## Table: minimum optical phonon frequency and volume per atom of crystals of space group Cc

For 8 crystals of space group Cc, the minimum optical phonon frequency and volume per atom were calculated with LDA using VASP 6.6.1. The results are tabulated below.

```
crystal   min. optical phonon at Γ (cm⁻¹)  volume per atom (Å³)
ZnCdSb3I                             31.6                29.508
Ga2BP3                               98.9                16.430
ZrSiN2O                             117.4                15.098
HfSiN2O                             108.3                14.794
TiSiN2O                             141.0                13.872
Li2TeO3                              68.3                11.729
Li2SeO3                              83.1                10.784
Li2SO3                              106.0                10.002
```

The volume per atom ranged from 10.002 Å³ for Li2SO3 up to 29.508 Å³ for ZnCdSb3I. No clear relation between the volume per atom and the minimum optical phonon frequency was seen in this table.